Below are the minimum optical phonon frequency, lattice parameter a and elastic constant C44 for 13 crystals with the Heusler structure, calculated with PET-OMat-S as implemented in UPET 0.3.1. The mean atomic mass is included for reference and follows from the formula, not from any calculation.

```
crystal  min. optical phonon at Γ (cm⁻¹)  mean atomic mass (u)  a (Å)  C44 (GPa)
MnCo2Ge                              214                  61.4  5.736     128.68
AlCo2Ru                              194                  61.5  5.842     131.21
AlCu2Ru                              177                  63.8  5.920     106.15
TiNi2Cu                              154                  57.2  5.795     101.96
Ni2AgGe                              144                  74.5  5.968       1.55
InNi2Ag                              138                  85.0  6.174      80.34
AlNi2Ru                              136                  61.4  5.830      97.48
MnTlNi2                              134                  94.2  6.119      60.58
Cu2PdSn                              116                  88.1  6.234      62.79
NiAg2Ru                              110                  93.9  6.258      85.55
HfV2Si                               105                  77.1  6.184      77.71
Cu2AuSn                               93                 110.7  6.382      37.67
Li2CdPb                               64                  83.4  6.860      26.97
```

Looking at the elastic constant C44, the extremes are AlCo2Ru at 131.21 GPa and Ni2AgGe at 1.55 GPa. Crystals with a higher minimum optical phonon frequency tend to have a higher elastic constant C44 as well, though the trend is not strict. This does not hold for Ni2AgGe and NiAg2Ru: the minimum optical phonon frequency of Ni2AgGe is higher (144 cm⁻¹ compared with 110 cm⁻¹), but its elastic constant C44 is lower, 1.55 GPa against 85.55 GPa. Splitting the table, the 3 crystals that contain aluminium come to a mean elastic constant C44 of 111.61 GPa, and the others to 66.38 GPa.